The table lists the mean nearest-neighbour distance, bulk modulus and minimum optical phonon frequency of 13 crystals that contain arsenic, calculated with LDA in CP2K.

| crystal | mean nearest-neighbour distance (Å) | bulk modulus (GPa) | min. optical phonon at Γ (cm⁻¹) |
|---|---|---|---|
| GaInSbAs (Pmm2) | 2.56 | 56.8 | 47.24 |
| Ga4Sb2AsP (I-4) | 2.43 | 67.3 | 66.54 |
| Al4SbAsP2 (Pmm2) | 2.41 | 75.2 | 71.96 |
| ScAsTe2Se (R3m) | 2.76 | 51.4 | 51.33 |
| Ga7AsP6 (R3m) | 2.34 | 87.4 | 44.46 |
| AlGa4As5 (I-4) | 2.43 | 73.8 | 90.25 |
| In3AsPN (P3m1) | 2.36 | 76.5 | 38.08 |
| Al5As2P3 (I-4m2) | 2.37 | 82.8 | 79.04 |
| Al4SbAs3 (Amm2) | 2.46 | 68.6 | 56.32 |
| AlGa2Sb2As (P3m1) | 2.53 | 59.8 | 42.61 |
| Al3AsP2 (Imm2) | 2.36 | 83.8 | 110.50 |
| AlGaIn2Sb3As (Amm2) | 2.60 | 53.4 | 34.43 |
| AlInAs2 (R3m) | 2.48 | 66.0 | 54.60 |

A larger mean nearest-neighbour distance mostly goes with a lower bulk modulus, though not in every case. Exceptions exist. One is Al5As2P3, whose mean nearest-neighbour distance of 2.37 Å is larger than the 2.36 Å of In3AsPN, while its bulk modulus of 82.8 GPa is higher than the 76.5 GPa of In3AsPN. The largest mean nearest-neighbour distance in the table belongs to ScAsTe2Se (2.76 Å), the smallest mean nearest-neighbour distance to Ga7AsP6 (2.34 Å).

These results do not establish that every crystal listed can be made. Some exist only as computed structures.